Computed effective electron mass, effective hole mass and minimum optical phonon frequency of crystals that contain oxygen

The following table reports calculated values of the effective electron mass, effective hole mass and minimum optical phonon frequency for 8 crystals that contain oxygen, obtained at the HISS level in the unnamed plane-wave code.

<table>
<tr><th>crystal</th><th>structure</th><th>electron mass (mₑ)</th><th>hole mass (mₑ)</th><th>min. optical phonon at Γ (cm⁻¹)</th></tr>
<tr><td>Sc2TaN3O</td><td>Immm</td><td>0.3</td><td>0.608</td><td>−276</td></tr>
<tr><td>ScGaO3</td><td>R-3c</td><td>1.4</td><td>1.197</td><td>−254</td></tr>
<tr><td>Y2TaN3O</td><td>Immm</td><td>0.3</td><td>0.324</td><td>−205</td></tr>
<tr><td>LuGaO3</td><td>R-3c</td><td>0.4</td><td>1.402</td><td>−143</td></tr>
<tr><td>SiPb2O4</td><td>I4/mmm</td><td>0.3</td><td>0.703</td><td>−109</td></tr>
<tr><td>HfZn2SiO6</td><td>R3</td><td>0.4</td><td>3.269</td><td>65</td></tr>
<tr><td>SiGeSn2O8</td><td>I-4m2</td><td>0.3</td><td>3.226</td><td>108</td></tr>
<tr><td>Zn2SiSnO6</td><td>R3</td><td>0.3</td><td>2.619</td><td>110</td></tr>
</table>

The minimum optical phonon frequency spans the range from −276 cm⁻¹ for Sc2TaN3O to 110 cm⁻¹ for Zn2SiSnO6. The data suggest that the effective hole mass is generally larger in crystals whose minimum optical phonon frequency is higher. A counterexample is provided by Zn2SiSnO6, whose minimum optical phonon frequency is higher than that of HfZn2SiO6 (110 cm⁻¹ against 65 cm⁻¹) while its effective hole mass is smaller (2.619 mₑ against 3.269 mₑ). For the 4 crystals that contain silicon, the mean minimum optical phonon frequency comes to 44 cm⁻¹, and for the remaining crystals to −220 cm⁻¹.

Following common practice, imaginary phonon frequencies are listed as negative numbers in the table, so any negative entry signals that the structure, as given, is not stable.